# Calculated volume per atom, density and density of states near the Fermi level of crystals of space group C222 that contain lead

The table lists volume per atom, density and density of states near the Fermi level for 8 crystals of space group C222 that contain lead. All values were obtained from PBEsol calculations in VASP 6.6.1.

```
crystal     volume per atom (Å³)  density (g/cm³)  DOS within 0.2 eV of the Fermi level (states/eV per atom)
CdNiPb8                    27.75           10.943                                                       0.53
AuPdPb4Sb4                 26.37           10.196                                                       0.48
In5Pb3                     27.50            9.024                                                       0.49
Sn5Pb3                     28.47            8.858                                                       0.51
SiGePb2                    24.17            8.848                                                       0.48
Ge5Pb3                     23.36            8.750                                                       0.46
Ga5Pb3                     23.16            8.696                                                       0.44
Si5Pb3                     21.40            7.392                                                       0.43
```

A larger volume per atom mostly goes with a higher density of states near the Fermi level, though not in every case. An exception is Sn5Pb3, whose volume per atom of 28.47 Å³ exceeds that of CdNiPb8 (27.75 Å³), yet whose density of states near the Fermi level (0.51 states/eV per atom) is lower than that of CdNiPb8 (0.53 states/eV per atom). Down the group in the series Si5Pb3 21.40 Å³, Ge5Pb3 23.36 Å³, Sn5Pb3 28.47 Å³, volume per atom rises at each step.